# Data brief on crystals that contain indium: volume per atom and density

I ran PET-OMat-S calculations in UPET 0.3.1 on 14 crystals that contain indium, and the table below collects their volume per atom and density. Unlike the other columns, the mean atomic mass follows from the formula alone.

| crystal | volume per atom (Å³) | mean atomic mass (u) | density (g/cm³) |
|---|---|---|---|
| TaInN2O (C2/m) | 12.494 | 67.96 | 9.032 |
| MgInNi2 (Heusler) | 14.714 | 64.13 | 7.237 |
| LaZn2InAs (P4/nmm) | 22.444 | 91.88 | 6.798 |
| Ga2InN3 (Cm) | 13.147 | 49.38 | 6.237 |
| AlGaInN3 (P4mm) | 11.252 | 42.26 | 6.236 |
| InB4Sb5 (Cm) | 21.100 | 76.69 | 6.035 |
| GaInBiP (R3m) | 29.766 | 106.12 | 5.920 |
| YScAlInN4 (Pmm2) | 11.979 | 41.46 | 5.747 |
| In2SbAs (I2_12_12_1) | 32.937 | 106.58 | 5.373 |
| InSbTe3 (Cc) | 38.503 | 123.88 | 5.342 |
| AlGa8InAs10 (P-4) | 24.334 | 72.44 | 4.943 |
| GaIn3As2P2 (Cm) | 26.535 | 78.25 | 4.896 |
| Al3In5P8 (C2/m) | 19.997 | 56.43 | 4.686 |
| Al2In3Sb3P2 (Imm2) | 29.725 | 82.57 | 4.612 |

Where the mean atomic mass is higher, the volume per atom is usually larger too. Compare TaInN2O with Al3In5P8: TaInN2O has the higher mean atomic mass (67.96 u versus 56.43 u), but a volume per atom (12.494 Å³) that is smaller than that of Al3In5P8 (19.997 Å³). I find the largest volume per atom for InSbTe3 (38.503 Å³) and the smallest for AlGaInN3 (11.252 Å³).